This table holds calculated distance to the site's neighbours and change in volume per atom of 8 point defects in crystals that contain indium. Method: PBE, program: unnamed code.

| crystal | crystal structure | defect | mean distance to neighbours (Å) | change in volume (%) |
|---|---|---|---|---|
| Mg2InSn | Cmmm | 25% Pb | 3.315 | 7.6 |
| Sc4In3N7 | C2/m | 16.7% Pb | 2.442 | 2.2 |
| Ca2In2O5 | Ima2 | Sn-doped, cell of 36 atoms | 2.059 | 0.6 |
| AlGa2In5Sb8 | Amm2 | Si-doped, cell of 32 atoms | 2.684 | 0.2 |
| GaInSbN | R3m | Si-doped, cell of 28 atoms | 1.760 | 0.1 |
| InTlP2 | Cm | Cd-doped, −2% biaxial strain in the (11-20) plane, cell of 36 atoms | 2.564 | −0.1 |
| InSb | zinc blende | Mg-doped, cell of 32 atoms | 2.832 | −0.5 |
| In6SbAs5 | Pm | 16.7% Cd | 2.676 | −0.6 |

Of all crystals here, Mg2InSn with 25% Pb has the largest change in volume per atom and In6SbAs5 with 16.7% Cd the smallest. Sorting by the distance to the site's neighbours leaves the change in volume per atom without a clear pattern. Split by whether they contain antimony, the crystals give mean change in volume per atom values of −0.2 % (4 crystals) and 2.6 % (the rest).